**Crystals of space group Pna2_1 that contain nitrogen: mean nearest-neighbour distance, density and lattice parameter c**

We consider 10 crystals of space group Pna2_1 that contain nitrogen. Their mean nearest-neighbour distance, density and lattice parameter c, given in the table, are results of PET-OMat-S calculations carried out in UPET. It should be kept in mind that the mean atomic mass follows from the formula alone and is not a computed result.

```json
[
  {"crystal": "BeSiN2", "mean nearest-neighbour distance (Å)": 1.755, "density (g/cm³)": 3.178, "c (Å)": 4.70, "mean atomic mass (u)": 16},
  {"crystal": "MgSiN2", "mean nearest-neighbour distance (Å)": 1.835, "density (g/cm³)": 3.075, "c (Å)": 5.03, "mean atomic mass (u)": 20},
  {"crystal": "ScAlN2", "mean nearest-neighbour distance (Å)": 1.946, "density (g/cm³)": 3.358, "c (Å)": 5.02, "mean atomic mass (u)": 25},
  {"crystal": "MnSiN2", "mean nearest-neighbour distance (Å)": 1.850, "density (g/cm³)": 4.140, "c (Å)": 5.11, "mean atomic mass (u)": 28},
  {"crystal": "ZnSiN2", "mean nearest-neighbour distance (Å)": 1.829, "density (g/cm³)": 4.769, "c (Å)": 5.07, "mean atomic mass (u)": 30},
  {"crystal": "MgGeN2", "mean nearest-neighbour distance (Å)": 1.929, "density (g/cm³)": 4.291, "c (Å)": 5.23, "mean atomic mass (u)": 31},
  {"crystal": "ZnGeN2", "mean nearest-neighbour distance (Å)": 1.920, "density (g/cm³)": 5.870, "c (Å)": 5.25, "mean atomic mass (u)": 42},
  {"crystal": "InAlN2", "mean nearest-neighbour distance (Å)": 1.971, "density (g/cm³)": 5.402, "c (Å)": 5.41, "mean atomic mass (u)": 42},
  {"crystal": "ZnSnN2", "mean nearest-neighbour distance (Å)": 2.074, "density (g/cm³)": 6.315, "c (Å)": 5.54, "mean atomic mass (u)": 53},
  {"crystal": "CdGeN2", "mean nearest-neighbour distance (Å)": 1.977, "density (g/cm³)": 6.507, "c (Å)": 5.50, "mean atomic mass (u)": 53}
]
```

In most cases, the crystals whose lattice parameter c is larger are also those whose mean atomic mass is higher. The tendency does not hold in every case. Compare MgSiN2 and ScAlN2: the former has the larger lattice parameter c (5.03 Å against 5.02 Å), but its mean atomic mass is lower (20 u against 25 u). Consider the series ZnSiN2 5.07 Å, ZnGeN2 5.25 Å, ZnSnN2 5.54 Å. Only one element is exchanged, moving down a group, and the lattice parameter c increases with every step. For the 4 crystals that contain silicon, the mean lattice parameter c amounts to 4.98 Å, compared with 5.33 Å for the remainder of the table. The largest lattice parameter c in the table belongs to ZnSnN2 (5.54 Å), the smallest to BeSiN2 (4.70 Å).